### Mean nearest-neighbour distance, ionisation energy, electron affinity and minimum direct gap of films that contain oxygen

Listed are 14 films that contain oxygen with their mean nearest-neighbour distance, ionisation energy, electron affinity and minimum direct gap, as calculated with PBE in the unnamed code.

| crystal | crystal structure | film | mean nearest-neighbour distance (Å) | ionisation energy (eV) | electron affinity (eV) | minimum direct gap (eV) |
|---|---|---|---|---|---|---|
| HfO2(100) | Pca2_1 | 7.9 Å | 2.007 | 7.036 | 2.95 | 4.09 |
| SrMoO4(001) | I4_1/a | 6.1 Å | 1.903 | 7.084 | 3.27 | 3.81 |
| SiO2(010) | Pna2_1 | 10.7 Å | 1.601 | 8.051 | 4.34 | 3.74 |
| LiTaO3(11-20) | R3c | 10.4 Å | 1.901 | 6.647 | 3.12 | 3.53 |
| MoPbO4(001) | I4_1/a | 6.2 Å | 1.899 | 7.206 | 4.08 | 3.25 |
| Ta2O5(100) | Cmmm | 7.7 Å | 1.904 | 6.454 | 3.84 | 3.15 |
| TiO2(001) | Pnma | 9.0 Å | 1.858 | 6.564 | 4.08 | 2.69 |
| RbScO2(11-20) | P6_3/mmc | 6.6 Å | 2.195 | 3.301 | 1.00 | 2.30 |
| Mg2ZnO3(010) | Immm | 4.3 Å | 2.122 | 5.060 | 2.80 | 2.26 |
| ZrO2(010) | P2_1/c | 13.1 Å | 2.055 | 3.623 | 1.65 | 1.97 |
| MgGeO3(001) | C2/m | 11.5 Å | 1.809 | 6.295 | 4.89 | 1.40 |
| MgCdO2(10-10) | R-3m | 5.4 Å | 2.003 | 4.328 | 3.84 | 0.49 |
| Rh2O3(0001) | R-3c | 7.0 Å | 1.983 | 4.879 | 4.57 | 0.36 |
| LaCuO2(10-10) | R-3m | 6.7 Å | 1.893 | 4.081 | 3.88 | 0.21 |

In most cases, the electron affinity decreases as the mean nearest-neighbour distance increases. One exception is Rh2O3(0001) compared with LaCuO2(10-10): its mean nearest-neighbour distance is larger (1.983 Å against 1.893 Å), but its electron affinity is larger (4.57 eV against 3.88 eV). The mean nearest-neighbour distance ranges from 1.601 Å for SiO2(010) to 2.195 Å for RbScO2(11-20).